This table holds calculated band gaps for 14 crystals that contain selenium. The calculations used PBE as implemented in Elk 10.4.9. The structures used here were first relaxed with rev-vdW-DF2. The column of mean atomic mass comes from the chemical formula alone.

\begin{tabular}{lrrr}
\hline
crystal & structure & mean atomic mass (u) & band gap (eV) \\
\hline
ZrHfTiSe6 & P3m1 & 87.9 & 0.00 \\
MoSe2 & CdI2 type & 84.6 & 0.00 \\
ReSn2Se3S3 & P3m1 & 84.1 & 0.00 \\
MoSn2Se3S3 & P3m1 & 74.1 & 0.00 \\
WSn2Se3S3 & P3m1 & 83.8 & 0.00 \\
Sn2Pb2Se3S & Pm & 115.1 & 0.46 \\
ScGe2SbSe5 & P3m1 & 78.5 & 0.59 \\
WMoTeSeS2 & P3m1 & 91.7 & 0.61 \\
WMoSeS3 & P3m1 & 75.8 & 0.73 \\
Mo2Se3S & P3m1 & 76.8 & 0.78 \\
MoSeS & P6\_3mc & 69.0 & 0.79 \\
MoSe2 & P6\_3/mmc & 84.6 & 0.84 \\
W3MoSe8 & P-6m2 & 106.6 & 0.92 \\
WSe2 & P6\_3/mmc & 113.9 & 0.99 \\
\hline
\end{tabular}

No trend links the band gap to the mean atomic mass among the listed crystals. The 4 crystals that contain tin have a mean band gap of 0.12 eV, the others one of 0.62 eV. Caveat: makeability is not tested here, and some of these crystals exist only on paper.